# Calculated surface energy, mean nearest-neighbour distance and maximum atomic spin moment of films with (001) faces that contain oxygen

Listed below are the surface energy, mean nearest-neighbour distance and maximum atomic spin moment of 10 films with (001) faces that contain oxygen, each of them calculated at the PBEsol level with the unnamed plane-wave code.

| crystal | crystal structure | film | surface energy (J/m²) | mean nearest-neighbour distance (Å) | max. spin moment of an atom (μB) |
|---|---|---|---|---|---|
| Zn2CuAs2O8(001) | P-1 | 6.3 Å | 0.26 | 1.7522 | 0.6 |
| Ba2CuP2O8(001) | C2/m | 19.8 Å | 0.33 | 1.7371 | 0.6 |
| CuWO4(001) | P2/c | 5.0 Å | 0.73 | 1.7954 | 0.6 |
| NbNiO4(001) | P2/c | 9.9 Å | 1.09 | 1.8554 | 0.7 |
| Ti3O5(001) | Cmcm | 9.9 Å | 1.11 | 1.8835 | 0.0 |
| NiWO4(001) | P2/c | 4.9 Å | 1.12 | 1.7991 | 1.4 |
| SrNiO2(001) | Cmcm | 5.6 Å | 1.12 | 2.0057 | 0.6 |
| GdScO3(001) | Pnma | 5.4 Å | 1.39 | 2.0614 | 6.8 |
| GdGaO3(001) | C2/m | 11.6 Å | 1.72 | 1.9422 | 6.7 |
| HfVO4(001) | P2_1 | 9.9 Å | 2.45 | 1.9501 | 0.9 |

Within this set, HfVO4(001) has the highest surface energy, at 2.45 J/m², whereas Zn2CuAs2O8(001) has the lowest surface energy, at 0.26 J/m². Looking across the table, the mean nearest-neighbour distance is mostly larger where the surface energy is higher, even if this does not hold for every pair of crystals.

The comparison between GdGaO3(001) and SrNiO2(001) does not fit this picture. The surface energy of GdGaO3(001) is 1.72 J/m², higher than the 1.12 J/m² of SrNiO2(001), but the mean nearest-neighbour distance of GdGaO3(001) is smaller, at 1.9422 Å compared with 2.0057 Å. Another case runs against the trend. Although the surface energy of HfVO4(001) is higher than that of GdScO3(001) (2.45 J/m² versus 1.39 J/m²), the mean nearest-neighbour distance of HfVO4(001) is smaller, at 1.9501 Å compared with 2.0614 Å. Averaging the surface energy separately gives 0.44 J/m² for the 3 crystals that contain copper and 1.43 J/m² for the rest of the table.